## Calculated density of states near the Fermi level and formation energy of crystals that contain germanium

The density of states near the Fermi level and formation energy of 10 crystals that contain germanium were calculated with PBE in GPAW 26.7.0, and the results are collected in the following table.

```
crystal           DOS within 0.2 eV of the Fermi level (states/eV per atom)  formation energy (eV/atom)
Zn5Ge (R32)                                                           0.223                       0.098
BaMgGe (P4/nmm)                                                       0.114                      -0.537
Ge9Sn (Imm2)                                                          0.039                       0.017
Mo2GeC (P-4m2)                                                        0.632                       0.502
PdGe (NiAs type)                                                      0.406                      -0.359
CoNiSi4Ge2 (Pm)                                                       0.387                      -0.070
V6RuGe (Pm-3)                                                         0.923                      -0.291
CoNiPd2Ge4 (Pm)                                                       0.334                      -0.358
Ge7Pb (I-42m)                                                         0.060                       0.084
MnGeSe3 (R3c)                                                         0.655                      -0.243
```

No crystal in the table exceeds the formation energy of Mo2GeC (0.502 eV/atom), and none falls below that of BaMgGe (-0.537 eV/atom). Within this set, the density of states near the Fermi level gives no useful indication of the formation energy.